For 7 point defects in crystals that contain oxygen, I calculated the maximum gap near the Fermi level and substitution energy with r2SCAN in GPAW 26.7.0, and the results are in the table below.

| crystal | crystal structure | defect | max. gap near the Fermi level (eV) | substitution energy (eV) |
|---|---|---|---|---|
| BaTiB2O6 | R-3 | Sb-doped, cell of 40 atoms | 2.4 | 7.016 |
| LaP3O9 | C222_1 | N-doped, cell of 26 atoms | 3.6 | 5.221 |
| GeSnO4 | P2/c | N-doped, cell of 24 atoms | 2.2 | 4.427 |
| ScIn3O6 | R3 | Ti-doped, cell of 40 atoms | 2.7 | 2.095 |
| LaYTa2O8 | C2 | Nb-doped, cell of 24 atoms | 4.2 | 0.363 |
| La2O3 | Ia-3 | Y-doped, cell of 40 atoms | 3.8 | -0.350 |
| PbAs2O6 | P-31m | Ti-doped, cell of 27 atoms | 2.3 | -4.349 |

Looking at maximum gap near the Fermi level, Nb-doped LaYTa2O8 comes out highest at 4.2 eV and N-doped GeSnO4 lowest at 2.2 eV. The substitution energy and the maximum gap near the Fermi level don't seem to be related in any clear way here. Taking the 3 crystals that contain lanthanum, the mean maximum gap near the Fermi level is 3.9 eV, against 2.4 eV for the rest.

The defect energies are for neutral defects, with atoms exchanged with the pure elements.